**Data: band gap, effective hole mass and effective electron mass of crystals that contain yttrium**

Calculated band gap, effective hole mass and effective electron mass of 8 crystals that contain yttrium are given below. Method: GLLB-SC. Program: GPAW 26.7.0. The crystal structures were relaxed beforehand with PBE.

| crystal | band gap (eV) | hole mass (mₑ) | electron mass (mₑ) |
|---|---|---|---|
| Y2O3 (R-3c) | 8.1 | 2.5 | 0.5 |
| KYS2 (R-3m) | 4.6 | 0.7 | 0.6 |
| NaYS2 (R-3m) | 4.4 | 0.7 | 0.6 |
| YScGa4N6 (Cm) | 4.2 | 1.6 | 0.4 |
| Na2YAuCl6 (Fm-3m) | 3.8 | 0.9 | 0.5 |
| YAl3Ga2N6 (P3m1) | 3.4 | 1.3 | 0.3 |
| YTlS2 (R-3m) | 2.8 | 0.4 | 0.9 |
| Y3ZnTlAs4 (P-43m) | 1.8 | 0.7 | 0.7 |

The effective hole mass of Y2O3, 2.5 mₑ, is the largest in the table. That of YTlS2, 0.4 mₑ, is the smallest. The table shows a tendency toward a smaller effective electron mass in crystals with a larger effective hole mass. Against the tendency: effective hole mass 2.5 mₑ for Y2O3 and 1.3 mₑ for YAl3Ga2N6, effective electron mass 0.5 mₑ and 0.3 mₑ. The effective electron mass of Y2O3 is thus larger despite its larger effective hole mass. Mean effective hole mass: 0.6 mₑ for the 3 crystals that contain sulfur, 1.4 mₑ for the rest.